Calculations with LAK in VASP were made for 12 films with (001) faces, and the ionisation energy, band gap and electron affinity obtained from them are listed below. The atomic positions and cells had been relaxed with PBEsol before the present calculations were made.

| crystal | crystal structure | film | ionisation energy (eV) | band gap (eV) | electron affinity (eV) |
|---|---|---|---|---|---|
| SiGeO4(001) | P2_1/c | 7.0 Å | 7.60 | 3.786 | 3.8 |
| LiCl(001) | rock salt | 15.4 Å | 7.54 | 6.797 | 0.7 |
| HfO2(001) | P2_1/c | 10.3 Å | 7.50 | 4.207 | 3.3 |
| ZrO2(001) | P2_1/c | 10.4 Å | 7.42 | 3.963 | 3.5 |
| CdSnO3(001) | C2/m | 21.1 Å | 7.27 | 1.448 | 5.8 |
| TiO2(001) | – | 12 Å, O at the surface | 6.51 | 1.876 | 4.6 |
| RbCl(001) | rock salt | 19.6 Å | 6.45 | 5.414 | 1.0 |
| CdS(001) | rock salt | 10.8 Å | 5.50 | 1.166 | 4.3 |
| RbHfAgTe3(001) | P2_1/m | 10.0 Å | 5.12 | 1.095 | 4.0 |
| SrCO3(001) | Pnma | 12.6 Å | 4.82 | 4.428 | 0.4 |
| KSbO2(001) | C2/c | 9.2 Å | 4.61 | 2.402 | 2.2 |
| BaO(001) | rock salt | 16.8 Å | 3.28 | 2.381 | 0.9 |

The electron affinity and the band gap largely ran against each other: a larger electron affinity usually came with a smaller band gap. This did not hold for HfO2(001) and BaO(001). The electron affinity of HfO2(001) was larger (3.3 eV against 0.9 eV), while its band gap was larger (4.207 eV against 2.381 eV). Among the crystals of the table, LiCl(001) had the largest band gap, at 6.797 eV, and RbHfAgTe3(001) the smallest, at 1.095 eV.